### Poisson's ratio, Debye temperature and minimum optical phonon frequency computed for crystals that contain aluminium

For 17 crystals that contain aluminium, the table reports Poisson's ratio, Debye temperature and minimum optical phonon frequency as obtained from calculations with PET-MAD-S 1.6. These calculations were carried out in UPET. Unlike the other columns, the mean atomic mass comes from the formula alone.

```
crystal,mean atomic mass (u),Poisson's ratio,elastic Debye temperature (K),min. optical phonon at Γ (cm⁻¹)
Nb2AlN3 (C2/m),42.5,0.2713,697.2,-107.43
AlCdAgTe3 (Cm),105.0,0.3413,176.8,33.72
AlCd2AgSe4 (I-42m),84.4,0.3547,198.4,35.21
AlIn4P5 (R3m),64.1,0.2919,313.3,40.30
MgAlSe2I (P2/m),67.2,0.2552,241.9,47.99
Li2AlGaTe4 (I-4),77.6,0.2859,194.5,49.36
Al2In2SbAs3 (Pm),78.8,0.2848,271.0,52.71
MgAlInTe2S2 (C2),69.3,0.2762,225.1,56.82
Al2CuAu (P2_1/m),78.6,0.3226,294.0,60.47
Hf3TiAl2C2 (P3m1),82.7,0.1666,471.3,61.46
Li2AlInSe4 (I-4),58.9,0.2887,240.4,73.85
AlAuN2 (R3m),63.0,0.3702,337.6,108.37
Y2ScAlN4 (R3m),38.2,0.2489,646.5,118.74
Ti4Al3 (P6/mmm),38.9,0.1927,593.3,154.63
AlGaPN (Pmm2),35.4,0.2584,572.2,162.43
TiAlCuW (F-43m),80.6,0.3988,263.6,167.58
TiNbAlC (R3m),44.9,0.2303,596.8,194.56
```

Where the Debye temperature is higher, the mean atomic mass is usually lower. Hf3TiAl2C2 runs against this tendency when compared with Li2AlInSe4. Its Debye temperature is higher, with 471.3 K as opposed to 240.4 K. Its mean atomic mass, however, is higher, with 82.7 u as opposed to 58.9 u. Of the crystals listed, Nb2AlN3 has the highest Debye temperature, at 697.2 K. The lowest Debye temperature belongs to AlCdAgTe3, at 176.8 K. Where a frequency in the table is negative, it should be read as imaginary. The structure is then not stable in this form.